Using Quantum ESPRESSO 7.5 with WC, mean nearest-neighbour distance and minimum direct gap were computed for 8 crystals that contain bismuth, and these values make up the table below.

| crystal | structure | mean nearest-neighbour distance (Å) | minimum direct gap (eV) |
|---|---|---|---|
| Sr3BiN | Pm-3m | 2.802 | 0.22 |
| K3Bi | Fm-3m | 3.688 | 0.32 |
| CsK2Bi | Heusler | 3.772 | 0.49 |
| CaMg2Bi2 | P-3m1 | 2.988 | 0.50 |
| HfCoBi | half-Heusler | 2.656 | 1.30 |
| Bi2SeO2 | I4/mmm | 2.506 | 1.41 |
| TiCoBi | half-Heusler | 2.579 | 1.64 |
| ZrCoBi | half-Heusler | 2.662 | 1.73 |

Of all entries, ZrCoBi shows the largest minimum direct gap (1.73 eV), while Sr3BiN shows the smallest (0.22 eV). Minimum direct gap and mean nearest-neighbour distance tend to move in opposite directions here, a larger minimum direct gap mostly coming with a smaller mean nearest-neighbour distance. Compare CsK2Bi with Sr3BiN. With 0.49 eV against 0.22 eV, CsK2Bi has the larger minimum direct gap, and still its mean nearest-neighbour distance is larger: 3.772 Å against 2.802 Å. Turning to ZrCoBi and Bi2SeO2, we meet another exception. The minimum direct gap is larger for ZrCoBi (1.73 eV) than for Bi2SeO2 (1.41 eV), yet the mean nearest-neighbour distance of ZrCoBi is larger, at 2.662 Å compared with 2.506 Å for Bi2SeO2.